## Ionisation energy, electron affinity and band gap of films that contain silicon

For 10 films that contain silicon, the ionisation energy, electron affinity and band gap were computed at the HSE06@PBE level with GPAW 26.7.0. The table gives the results. Structures used here come from earlier relaxations with r2SCAN.

| crystal | crystal structure | film | ionisation energy (eV) | electron affinity (eV) | band gap (eV) |
|---|---|---|---|---|---|
| LaTaSiGeO8(100) | I-4m2 | 6.9 Å | 8.24 | 3.4 | 4.82 |
| Si2N2O(110) | Cmc2_1 | 14.2 Å | 7.67 | 2.4 | 5.27 |
| Si3Ge2Sn(11-20) | P3m1 | 8.1 Å, H-capped | 4.94 | 3.1 | 1.80 |
| SiGe3(010) | Imm2 | 19.6 Å, H-capped | 4.43 | 3.6 | 0.88 |
| SnSiO4(010) | Cmmm | 16.1 Å | 8.45 | 5.1 | 3.40 |
| Si2Ge3Sn(100) | I-4m2 | 8.1 Å, H-capped | 4.66 | 3.2 | 1.47 |
| SiGe2(001) | C2/c | 12.9 Å, H-capped | 4.80 | 3.3 | 1.47 |
| SiGeO4(001) | C2 | 12.7 Å | 9.43 | 4.4 | 5.05 |
| SiGe(110) | zinc blende | 7.9 Å, H-capped | 4.89 | 3.0 | 1.85 |
| ZnSiN2(100) | Pna2_1 | 13.1 Å | 6.50 | 3.0 | 3.51 |

At the top of the band gap range stands Si2N2O(110) with 5.27 eV. At the bottom stands SiGe3(010) with 0.88 eV. As the ionisation energy grows, the band gap tends to grow with it, though not in every case. Compare SnSiO4(010) and Si2N2O(110): the ionisation energy is 8.45 eV for SnSiO4(010) and 7.67 eV for Si2N2O(110), while the band gap is 3.40 eV and 5.27 eV. Against the tendency, the band gap of SnSiO4(010) is smaller. The mean band gap is 4.63 eV for the 4 crystals that contain oxygen and 1.83 eV for the remaining ones.